Transverse speed of sound and estimated Vickers hardness in crystals that contain silicon

For 9 crystals that contain silicon, the transverse speed of sound and estimated Vickers hardness given below were obtained from MACE-MPA-0 calculations performed in MACE 0.3.16.

| crystal | structure | transverse speed of sound (km/s) | estimated Vickers hardness (GPa) |
|---|---|---|---|
| Si7GeC8 | R3m | 6.6 | 23 |
| Si3GeSnC5 | C222_1 | 4.9 | 17 |
| SiSn5C6 | P31m | 3.1 | 9 |
| Si8Ge3C5 | I-4m2 | 3.8 | 8 |
| Si3Ge | P-4m2 | 3.8 | 7 |
| Si6GeSn | P-42m | 3.4 | 6 |
| Si2Ge3Sn | Imm2 | 2.6 | 5 |
| Si5GeSn2 | Cmm2 | 2.8 | 5 |
| Si4Ge3Sn2C | Cm | 2.5 | 4 |

In most cases, the estimated Vickers hardness is higher where the transverse speed of sound is higher. Comparing Si3Ge with SiSn5C6 gives a counterexample. The transverse speed of sound of Si3Ge (3.8 km/s) exceeds that of SiSn5C6 (3.1 km/s), while the estimated Vickers hardness of Si3Ge (7 GPa) is lower than that of SiSn5C6 (9 GPa). The mean transverse speed of sound is 3.2 km/s among the 6 crystals that contain tin and 4.7 km/s among the remainder.